**Calculated mean nearest-neighbour distance and density for crystals of space group Pbcn**

Here we have 16 crystals of space group Pbcn, and for each one the mean nearest-neighbour distance and density were calculated with MACE-MPA-0, using MACE 0.3.16.

| crystal | mean nearest-neighbour distance (Å) | density (g/cm³) |
|---|---|---|
| Y2S3 | 2.712 | 3.712 |
| PbSe2 | 2.671 | 6.437 |
| Ir2Se3 | 2.496 | 10.778 |
| La2O3 | 2.384 | 6.246 |
| TiS2 | 2.327 | 3.184 |
| VS2 | 2.266 | 3.887 |
| In2O3 | 2.169 | 7.198 |
| HfO2 | 2.045 | 9.368 |
| ZnTe2O5 | 1.940 | 5.424 |
| TaAlO4 | 1.907 | 7.284 |
| NbAlO4 | 1.905 | 4.864 |
| WO3 | 1.876 | 6.681 |
| TiO2 | 1.874 | 4.182 |
| Al2O3 | 1.874 | 3.967 |
| VO2 | 1.864 | 4.463 |
| SiO2 | 1.779 | 4.191 |

Knowing the density of a crystal here doesn't tell you much about its mean nearest-neighbour distance, since the two aren't related in any obvious way. If you run down the column, Y2S3 has the largest mean nearest-neighbour distance at 2.712 Å, and SiO2 has the smallest at 1.779 Å.